Calculated ionisation energy, band gap and electron affinity of films that contain cadmium

The table lists the calculated ionisation energy, band gap and electron affinity of 12 films that contain cadmium. All values were obtained with PBE in VASP. Structural relaxation was done in advance, with PBEsol.

```
crystal             crystal structure    film  ionisation energy (eV)  band gap (eV)  electron affinity (eV)
CrCdTeS(11-20)                   P3m1   7.6 Å                    4.60           0.25                     4.3
CdGeP2(110)                     I-42d   4.0 Å                    5.62           1.27                     4.4
CaCdF4(11-20)                    R-3m   7.6 Å                    6.96           4.06                     2.9
CdPbO2(010)                    P2_1/m   8.0 Å                    5.10           2.12                     3.0
MgCd4Te2Se3(11-20)                R3m   8.8 Å                    5.57           1.57                     4.0
Cd5TeSeS3(11-20)                  R3m   4.2 Å                    5.73           2.05                     3.7
Cd2SnO4(010)                     Pbam  14.9 Å                    5.84           0.59                     5.3
ZnCdTeSe(11-20)                  P3m1   8.6 Å                    5.53           1.74                     3.8
Cd2Pb3Te5(100)                   C2/m  12.8 Å                    4.82           0.69                     4.1
Mg3Cd2O5(010)                    Immm   8.9 Å                    5.02           1.66                     3.4
MgZnCdO3(010)                      Cm  10.0 Å                    5.65           1.31                     4.3
Cd2SeS(11-20)                    P3m1   8.4 Å                    5.95           1.78                     4.2
```

Ordering the crystals by electron affinity shows that the band gap is generally smaller where the electron affinity is larger. MgZnCdO3(010) and Cd2Pb3Te5(100) depart from this tendency. The electron affinity of MgZnCdO3(010) is larger (4.3 eV against 4.1 eV), but its band gap is larger (1.31 eV against 0.69 eV). Of all entries, Cd2SnO4(010) has the largest electron affinity (5.3 eV) and CaCdF4(11-20) the smallest electron affinity (2.9 eV).